Here are 7 crystals of space group P4/nmm that contain tin with their maximum zone-centre phonon frequency without LO shift, lattice parameter a and bulk modulus. These values come from PBEsol calculations run in the unnamed plane-wave code. Unlike the other columns, the mean atomic mass is simply worked out from the formula.

```
crystal     mean atomic mass (u)  max. phonon at Γ, no LO shift (cm⁻¹)  a (Å)  bulk modulus (GPa)
NaSiSn                     56.59                                248.94  4.774                32.4
MgSnP                      58.00                                353.22  3.896                59.1
BaSrHfSnO6                 61.81                                832.06  5.830               163.0
YTiSn                      85.16                                228.70  4.215                83.5
NiAg2Sn                    98.29                                203.37  4.156               119.5
ScHfSn                    114.05                                201.76  4.183                89.0
Ag2AuPdSn2                126.09                                185.92  3.988               110.2
```

Of all the entries, Ag2AuPdSn2 has the lowest maximum zone-centre phonon frequency without LO shift (185.92 cm⁻¹), while BaSrHfSnO6 has the highest (832.06 cm⁻¹). On the whole, maximum zone-centre phonon frequency without LO shift and mean atomic mass move in opposite directions here. Where the maximum zone-centre phonon frequency without LO shift is higher, the mean atomic mass is usually lower. Compare BaSrHfSnO6 with NaSiSn. Although BaSrHfSnO6 has the higher maximum zone-centre phonon frequency without LO shift, 832.06 cm⁻¹ against 248.94 cm⁻¹, its mean atomic mass of 61.81 u is higher than that of NaSiSn, 56.59 u.